## Crystals that contain nickel: Poisson's ratio and bulk modulus

Here are 12 crystals that contain nickel with their Poisson's ratio and bulk modulus. The values come from PET-OMat-S calculations run in UPET.

| crystal | structure | Poisson's ratio | bulk modulus (GPa) |
|---|---|---|---|
| AlIn3Co2Ni2 | I4mm | 0.3720 | 127.2 |
| Ni3Pd5 | Cmm2 | 0.3605 | 173.2 |
| Ni3W4 | Fmm2 | 0.3541 | 242.1 |
| In2Ni3Cu3 | Pmm2 | 0.3519 | 135.5 |
| NiS | rock salt | 0.3445 | 119.3 |
| NiPtSiGe | Pmn2_1 | 0.3433 | 146.6 |
| Fe3Co3Ni2 | Pmmm | 0.3237 | 163.6 |
| Co2Ni2Ag | R-3m | 0.3226 | 162.9 |
| Ti2TaNi3Ge3 | Amm2 | 0.3163 | 162.8 |
| MnAlNiAu | Pmmm | 0.3122 | 114.5 |
| Fe5NiGeSn | Amm2 | 0.3004 | 117.9 |
| Al3CoNiRu | P3m1 | 0.2890 | 178.5 |

- AlIn3Co2Ni2 has the highest Poisson's ratio in the table at 0.3720, and Al3CoNiRu the lowest at 0.2890.
- There is no clear trend linking bulk modulus to Poisson's ratio among these crystals.
- Look at Ni3W4 and In2Ni3Cu3: Poisson's ratio of 0.3541 and 0.3519, nearly equal, bulk modulus of 242.1 GPa and 135.5 GPa, clearly not.